The gap between filled and empty levels, substitution energy and distance to the site's neighbours of phosphorus-doped crystals

Here we summarize r2SCAN calculations in the unnamed plane-wave code of the gap between filled and empty levels, substitution energy and distance to the site's neighbours for 13 phosphorus-doped crystals.

| crystal | crystal structure | defect | gap between filled and empty levels (eV) | substitution energy (eV) | mean distance to neighbours (Å) |
|---|---|---|---|---|---|
| ZrTiO4 | Pmc2_1 | P-doped, cell of 24 atoms | 1.2 | 6.44 | 2.6936 |
| Cu2GeSe2S | Cmc2_1 | P-doped, cell of 36 atoms | 0.0 | 0.35 | 2.2660 |
| BeCd3S4 | P-43m | P-doped, cell of 32 atoms | 0.0 | 2.73 | 2.1657 |
| ZnCu2GeS4 | Pmn2_1 | P-doped, cell of 32 atoms | 0.0 | 1.27 | 2.2528 |
| Sr3Ti2O7 | I4/mmm | P-doped, cell of 48 atoms | 0.8 | 7.99 | 2.3414 |
| Ge3Sn | P6_3mc | P-doped, cell of 32 atoms | 0.0 | 0.51 | 2.5466 |
| BaGeB2O6 | R-3 | P-doped, cell of 40 atoms | 1.9 | 6.93 | 1.8841 |
| ZnHgS2 | P3m1 | P-doped, cell of 36 atoms | 0.0 | 1.65 | 2.3977 |
| AgSbS | Pnma | P-doped, cell of 24 atoms | 0.0 | 1.09 | 2.4357 |
| MgMoO4 | C2/m | P-doped, cell of 48 atoms | 0.8 | 7.58 | 2.2299 |
| Pb3SeS2 | I4/mmm | P-doped, cell of 30 atoms | 0.0 | 2.04 | 2.9211 |
| WSi2 | P6_222 | P-doped, cell of 27 atoms | 0.0 | 1.28 | 2.6178 |
| ZnHg3Se2S2 | Pmm2 | P-doped, cell of 32 atoms | 0.0 | 1.39 | 2.4430 |

The substitution energy and the gap between filled and empty levels tend to move in the same direction here, so crystals with a higher substitution energy generally have a larger gap between filled and empty levels. One exception is P-doped Sr3Ti2O7, with a substitution energy of 7.99 eV and a gap between filled and empty levels of 0.8 eV, compared with P-doped BaGeB2O6, with a substitution energy of 6.93 eV and a gap between filled and empty levels of 1.9 eV. Its substitution energy is higher, but its gap between filled and empty levels is smaller. Of all the crystals listed, P-doped Sr3Ti2O7 has the highest substitution energy (7.99 eV) and P-doped Cu2GeSe2S the lowest (0.35 eV). Averaged over the 4 crystals that contain oxygen, the substitution energy is 7.24 eV. For the rest of the table it is 1.37 eV.

The defects are neutral, and their energies are for atoms exchanged with the pure elements.